## On the Fermi velocity, density of states near the Fermi level and formation energy of crystals of space group Amm2

For 6 crystals of space group Amm2, the table gives the Fermi velocity, density of states near the Fermi level and formation energy as calculated with PBEsol in VASP. Only the mean atomic mass comes from the formula. It is not an outcome of the calculations.

```
crystal  mean atomic mass (u)  mean Fermi velocity (×10⁵ m/s)  DOS within 0.2 eV of the Fermi level (states/eV per atom)  formation energy (eV/atom)
VMnB2                    31.9                            2.67                                                      0.694                       −0.69
CoAuB2                   69.4                            2.91                                                      0.463                        0.27
CuBiS2                   84.2                            4.41                                                      0.264                       −0.16
CaCdSn2                  97.5                            6.89                                                      0.392                       −0.28
YCdSn2                  109.7                            5.09                                                      0.589                       −0.33
Hf2NiCu                 119.8                            2.20                                                      0.987                       −0.31
```

As a tendency, the Fermi velocity is lower in those crystals whose density of states near the Fermi level is higher. CaCdSn2 and CuBiS2 depart from this pattern. The density of states near the Fermi level is higher for CaCdSn2 (0.392 states/eV per atom) than for CuBiS2 (0.264 states/eV per atom), yet the Fermi velocity of CaCdSn2, at 6.89 ×10⁵ m/s, is higher than the 4.41 ×10⁵ m/s found for CuBiS2. With 6.89 ×10⁵ m/s, CaCdSn2 has the highest Fermi velocity of all, while the Fermi velocity of Hf2NiCu, 2.20 ×10⁵ m/s, is the lowest in the table.